Table of minimum optical phonon frequency, refractive index and Poisson's ratio for crystals of three elements

The table lists the minimum optical phonon frequency, refractive index and Poisson's ratio of 6 crystals of three elements. All values were calculated with PBE in VASP 6.6.1.

```json
[
  {"crystal": "K6ZnTe4 (P6_3mc)", "min. optical phonon at Γ (cm⁻¹)": 38.97, "long-wavelength refractive index": 2.074, "Poisson's ratio": 0.2865},
  {"crystal": "Sr2NF (R-3m)", "min. optical phonon at Γ (cm⁻¹)": 101.93, "long-wavelength refractive index": 2.159, "Poisson's ratio": 0.2509},
  {"crystal": "LiAgF2 (P3m1)", "min. optical phonon at Γ (cm⁻¹)": 43.21, "long-wavelength refractive index": 1.751, "Poisson's ratio": 0.3618},
  {"crystal": "ZrGeO4 (P2_1/c)", "min. optical phonon at Γ (cm⁻¹)": 29.90, "long-wavelength refractive index": 2.247, "Poisson's ratio": 0.2823},
  {"crystal": "Al2InP3 (P3m1)", "min. optical phonon at Γ (cm⁻¹)": 64.96, "long-wavelength refractive index": 2.989, "Poisson's ratio": 0.2674},
  {"crystal": "TiGeO4 (F-43m)", "min. optical phonon at Γ (cm⁻¹)": -59.65, "long-wavelength refractive index": 1.629, "Poisson's ratio": 0.3976}
]
```

The Poisson's ratio is highest for TiGeO4 (0.3976) and lowest for Sr2NF (0.2509). The Poisson's ratio and the refractive index tend to move in opposite directions. A higher Poisson's ratio mostly goes with a lower refractive index. The tendency does not hold for ZrGeO4 and Sr2NF. The Poisson's ratio of ZrGeO4 is higher (0.2823, against 0.2509 for Sr2NF). Its refractive index is higher (2.247, against 2.159). In the table, a negative phonon frequency stands for an imaginary frequency. An imaginary frequency means that the structure is not stable in this form.